Below are 10 crystals of space group Imm2. The Debye temperature and shear modulus in the table come from Stillinger-Weber calculations run in LAMMPS.

| crystal | elastic Debye temperature (K) | shear modulus (GPa) |
|---|---|---|
| Zn5SeS4 | 311.2 | 28.0 |
| Hg7Se6S | 170.5 | 19.5 |
| Zn4HgTeSe4 | 243.2 | 27.4 |
| Cd4HgSe5 | 233.3 | 28.4 |
| Hg5TeSeS3 | 172.3 | 19.1 |
| Zn5Hg2Te6Se | 190.5 | 19.8 |
| ZnCd2TeS2 | 283.3 | 32.9 |
| ZnHg2TeS2 | 209.4 | 24.1 |
| CdHg2Se3 | 190.9 | 22.5 |
| Cd5Hg2Te6Se | 178.6 | 19.2 |

The extremes of the Debye temperature are Zn5SeS4 at 311.2 K and Hg7Se6S at 170.5 K. There is a tendency for the Debye temperature to be higher where the shear modulus is higher.

An exception to this is Hg7Se6S compared with Hg5TeSeS3. Its shear modulus is higher (19.5 GPa against 19.1 GPa), and still its Debye temperature (170.5 K) is lower than that of Hg5TeSeS3 (172.3 K). The mean Debye temperature is 247.5 K among the 5 crystals that contain zinc and 189.1 K among the others. Zn5SeS4 and Cd4HgSe5 have nearly the same shear modulus (28.0 GPa and 28.4 GPa), but clearly different Debye temperatures: 311.2 K and 233.3 K.